**Results for crystals of three elements: Fermi velocity and density of states near the Fermi level**

The table lists the Fermi velocity and density of states near the Fermi level of 9 crystals of three elements, as calculated with PBE in Elk 10.4.9. Prior to the calculations, each crystal structure had been relaxed with r2SCAN.

```
crystal  structure  mean Fermi velocity (×10⁵ m/s)  DOS within 0.2 eV of the Fermi level (states/eV per atom)
TiAl2Ag       P3m1                           2.369                                                       0.92
TaMoSi2       R-3m                           3.713                                                       0.90
TiIn2Ag       P3m1                           2.647                                                       0.75
Mo2SiC        R-3m                           3.981                                                       0.75
HfNbC          R3m                           3.833                                                       0.66
W2SiC         R-3m                           5.015                                                       0.56
Ta2AlGe       Immm                           5.322                                                       0.48
Nb2CN       P4/mmm                           7.647                                                       0.45
SiGeSn2        R3m                           4.881                                                       0.17
```

The table shows a tendency for the Fermi velocity to be lower in crystals whose density of states near the Fermi level is higher. An exception is found in Ta2AlGe and SiGeSn2: although the density of states near the Fermi level of Ta2AlGe is higher (0.48 states/eV per atom against 0.17 states/eV per atom), its Fermi velocity is higher than that of SiGeSn2 (5.322 ×10⁵ m/s against 4.881 ×10⁵ m/s).